11 crystals of the CsCl type listed. Their Young's modulus, Poisson's ratio, lattice parameter a and longitudinal speed of sound were calculated with PET-OMAD-S, run in UPET.

```
crystal,Young's modulus (GPa),Poisson's ratio,a (Å),longitudinal speed of sound (km/s)
CsCl,26,0.256,4.0632,2.77
SrMg,30,0.252,4.1244,3.67
LaCu,39,0.396,3.5774,3.33
TaV,72,0.430,3.1286,4.02
YAg,73,0.320,3.5809,3.83
GaPd,89,0.397,3.0622,4.29
ScPt,111,0.365,3.2585,4.08
ZrOs,244,0.302,3.2479,4.92
HfRu,253,0.286,3.2067,4.82
HfOs,278,0.287,3.2241,4.45
TiOs,306,0.282,3.0607,5.34
```

Young's modulus and longitudinal speed of sound tend to rise together here. There are exceptions. HfOs is an exception with respect to ZrOs. Its Young's modulus is higher (278 GPa against 244 GPa), but its longitudinal speed of sound is lower (4.45 km/s against 4.92 km/s). TiOs has the highest Young's modulus in the table, 306 GPa. CsCl has the lowest, 26 GPa.